The following mean nearest-neighbour distance, formation energy and density of 11 crystals that contain lead were calculated with VASP at the rev-vdW-DF2 level.

| crystal | structure | mean nearest-neighbour distance (Å) | formation energy (eV/atom) | density (g/cm³) |
|---|---|---|---|---|
| SnPb4TeSe4 | R3m | 3.0810 | −0.5152 | 7.7 |
| SnPbTeSe | P4/nmm | 3.0509 | −0.4306 | 7.2 |
| SiPbSb2 | R3m | 2.7001 | 0.2725 | 5.7 |
| Ga2GePbTe2 | C2/m | 2.6276 | −0.0898 | 5.9 |
| Ge3PbSe2S2 | Imm2 | 2.6227 | −0.3387 | 5.7 |
| Ge3PbSe4 | Pm | 2.6212 | −0.3034 | 6.2 |
| WPbSe2S2 | P3m1 | 2.6133 | −0.1248 | 7.6 |
| Ge3PbTeSe2S | Pm | 2.5900 | −0.2812 | 6.1 |
| SnPbCS | R3m | 2.4131 | 0.4666 | 6.3 |
| GePb6C5 | P3m1 | 2.3505 | 1.3206 | 9.1 |
| Si5Ge3PbC3 | P3m1 | 2.2100 | 0.1743 | 5.2 |

A higher formation energy generally goes with a smaller mean nearest-neighbour distance across these crystals. The tendency does not hold for SiPbSb2 and Ge3PbTeSe2S. With a higher formation energy (0.2725 eV/atom against −0.2812 eV/atom), SiPbSb2 still has a larger mean nearest-neighbour distance (2.7001 Å against 2.5900 Å). Averaged over the 3 crystals that contain carbon, the formation energy is 0.6538 eV/atom, compared with −0.2264 eV/atom for the rest. The formation energies span −0.5152 eV/atom (SnPb4TeSe4) to 1.3206 eV/atom (GePb6C5).